### Computed surface energy and density of states near the Fermi level for films with (10-10) faces

I calculated the surface energy and density of states near the Fermi level of 9 films with (10-10) faces with PBEsol in VASP, and the table below lists the results.

| crystal | crystal structure | film | surface energy (J/m²) | DOS within 0.2 eV of the Fermi level (states/eV per atom) |
|---|---|---|---|---|
| CoCuSn2(10-10) | P-3m1 | 6.9 Å | 1.223 | 0.7 |
| V2C(10-10) | CdI2 type | 5.0 Å | 3.590 | 1.3 |
| NiAg(10-10) | R-3m | 4.7 Å | 1.468 | 1.4 |
| Cd3Se2S(10-10) | P-3m1 | 13.6 Å | 0.559 | 0.0 |
| Nb2CN(10-10) | P-3m1 | 10.4 Å | 2.629 | 0.4 |
| Pt2Si(10-10) | P-62m | 11.2 Å | 1.743 | 0.3 |
| W2Mo(10-10) | CdI2 type | 15.4 Å | 3.676 | 0.6 |
| Hf2S(10-10) | P6_3/mmc | 11.6 Å | 2.244 | 0.7 |
| ZrHf(10-10) | R-3m | 5.4 Å | 1.745 | 1.3 |

NiAg(10-10) has the highest density of states near the Fermi level in the table (1.4 states/eV per atom), and Cd3Se2S(10-10) has the lowest density of states near the Fermi level (0.0 states/eV per atom). The density of states near the Fermi level does not follow the surface energy in any obvious way here. For Pt2Si(10-10) and ZrHf(10-10) the surface energy is almost the same (1.743 J/m², 1.745 J/m²). The density of states near the Fermi level is not: 0.3 states/eV per atom for Pt2Si(10-10), 1.3 states/eV per atom for ZrHf(10-10).